Below are 14 crystals of two elements. The formation energy and density shown for them are revPBE results from SIESTA 5.4.2.

| crystal | formation energy (eV/atom) | density (g/cm³) |
|---|---|---|
| PtRu2 (C2/c) | 0.029 | 15.15 |
| RhRu2 (C2/c) | 0.004 | 12.03 |
| NiMo (P4/mmm) | 0.012 | 9.58 |
| YHg (CsCl type) | -0.846 | 9.56 |
| InTl (R-3m) | 0.028 | 8.65 |
| LaBi (CsCl type) | -0.809 | 8.33 |
| LiAg3 (P6_3/mmc) | -0.137 | 7.85 |
| CaHg (CsCl type) | -0.576 | 7.71 |
| La5Pb3 (P6_3/mcm) | -0.545 | 7.44 |
| Zn5Sn (R32) | 0.147 | 6.66 |
| NiAs2 (Pnnm) | -0.160 | 6.65 |
| InN (wurtzite) | 0.084 | 6.38 |
| NiAs (P6_3/mmc) | 0.142 | 6.27 |
| Na2Hg (I4/mcm) | -0.238 | 4.70 |

Sorting by formation energy does not sort the density. The two look unrelated in this set of crystals.